The calculated minimum direct gap, ionisation energy and electron affinity of a set of films with (11-20) faces

Using LDA in SIESTA, we calculated the minimum direct gap, ionisation energy and electron affinity of 12 films with (11-20) faces, and the results are collected in the table below. Each structure had first been relaxed with r2SCAN, a separate method from that used for the calculations themselves.

\begin{tabular}{lrrrrr}
\hline
crystal & crystal structure & film & minimum direct gap (eV) & ionisation energy (eV) & electron affinity (eV) \\
\hline
K2PtC2(11-20) & P-3m1 & 12.7 Å & 0.36 & 2.52 & 2.2 \\
Zr2HfS6(11-20) & P-3m1 & 4.7 Å & 0.51 & 5.25 & 5.0 \\
In2SbAs(11-20) & P3m1 & 6.7 Å & 1.11 & 5.12 & 4.4 \\
GeSnSeS(11-20) & R3m & 6.0 Å & 1.24 & 5.21 & 4.3 \\
Si(11-20) & R-3 & 7.0 Å, H-capped & 1.41 & 4.93 & 3.7 \\
Zn2HgTe3(11-20) & P3m1 & 8.8 Å & 1.42 & 5.37 & 4.0 \\
ZnCdTe2(11-20) & P3m1 & 13.3 Å & 1.45 & 5.44 & 4.0 \\
Al2PN(11-20) & P3m1 & 6.9 Å & 1.49 & 5.29 & 3.8 \\
CdHgSeS(11-20) & P3m1 & 6.4 Å & 1.69 & 6.06 & 4.4 \\
MgZnCd3Te5(11-20) & R3m & 6.8 Å & 1.77 & 5.47 & 3.7 \\
Ga2In3As5(11-20) & R3m & 4.2 Å & 1.84 & 5.32 & 3.7 \\
Al3GaInP5(11-20) & R3m & 3.9 Å & 2.15 & 5.86 & 3.7 \\
\hline
\end{tabular}

Al3GaInP5(11-20) has the largest minimum direct gap in the table, 2.15 eV, and K2PtC2(11-20) the smallest minimum direct gap, 0.36 eV. A larger minimum direct gap tends to go with a higher ionisation energy in this table. The trend is not without exceptions. The minimum direct gap of Si(11-20) is larger than that of Zr2HfS6(11-20), 1.41 eV compared with 0.51 eV, but the ionisation energy of Si(11-20) is lower: 4.93 eV against 5.25 eV.